### Results for crystals that contain selenium, mean nearest-neighbour distance and maximum zone-centre phonon frequency without LO shift

Calculated mean nearest-neighbour distance and maximum zone-centre phonon frequency without LO shift are given for 10 crystals that contain selenium. The calculations were done with rev-vdW-DF2 in CP2K.

```
crystal           mean nearest-neighbour distance (Å)  max. phonon at Γ, no LO shift (cm⁻¹)
HfSeS (P2/m)                                   2.5907                                307.96
SrSe (rock salt)                               3.1402                                134.31
BaSe3 (C2/m)                                   2.8562                                163.94
ZnCd3Se4 (P3m1)                                2.6061                                204.63
BaSe3 (Cmcm)                                   2.6459                                252.17
SnSe (Cmcm)                                    2.7635                                155.99
MoSeS (P3m1)                                   2.4836                                370.48
PtMoSe4 (C2/m)                                 2.5572                                236.33
GeSb2Te3Se (R3m)                               2.9831                                171.68
PbSe (rock salt)                               3.1199                                 41.46
```

At the top of the range in maximum zone-centre phonon frequency without LO shift stands MoSeS, with 370.48 cm⁻¹. At the bottom stands PbSe, with 41.46 cm⁻¹. When the crystals are compared, a higher maximum zone-centre phonon frequency without LO shift is usually matched by a smaller mean nearest-neighbour distance. GeSb2Te3Se is an exception. Its maximum zone-centre phonon frequency without LO shift is higher than that of SnSe (171.68 cm⁻¹ against 155.99 cm⁻¹). Yet its mean nearest-neighbour distance, 2.9831 Å, is larger than that of SnSe, 2.7635 Å.